In the table, calculated values of the minimum direct gaps are given for 13 crystals that contain oxygen. The calculations were performed with Quantum ESPRESSO 7.5 at the PW91 level. Prior to these calculations, the structures were relaxed with r2SCAN. The column for the mean atomic mass is given by the formula and does not depend on the calculations.

```
crystal     structure  minimum direct gap (eV)  mean atomic mass (u)
SiO2             C2/c                     5.88                 20.03
HfO2         I4_1/amd                     4.85                 70.16
MgHf2ZnO6          R3                     4.69                 54.27
TaAlSiGeO8      I-4m2                     4.05                 36.39
HfSiO4          P-3m1                     3.97                 45.10
TiSiO4          P-3m1                     3.34                 23.32
Ba2BiSbO6       Fm-3m                     2.95                 70.14
Ba2BiSbO6         R-3                     2.86                 70.14
Ba2BiSbO6        C2/m                     2.85                 70.14
NaLaTi2O6      P4/mmm                     2.21                 35.36
Sr2Ti3PbO9     P4/mmm                     2.16                 44.67
HfSi2GeO8        Pmmm                     1.84                 36.27
Cu2O            Pn-3m                     0.58                 47.70
```

Of all entries, SiO2 has the largest minimum direct gap and Cu2O the smallest, with 5.88 eV and 0.58 eV respectively. No clear relation between the mean atomic mass and the minimum direct gap is apparent in this table. For TaAlSiGeO8 and HfSi2GeO8, the mean atomic mass is nearly identical (36.39 u and 36.27 u), but the minimum direct gap differs markedly (4.05 eV and 1.84 eV).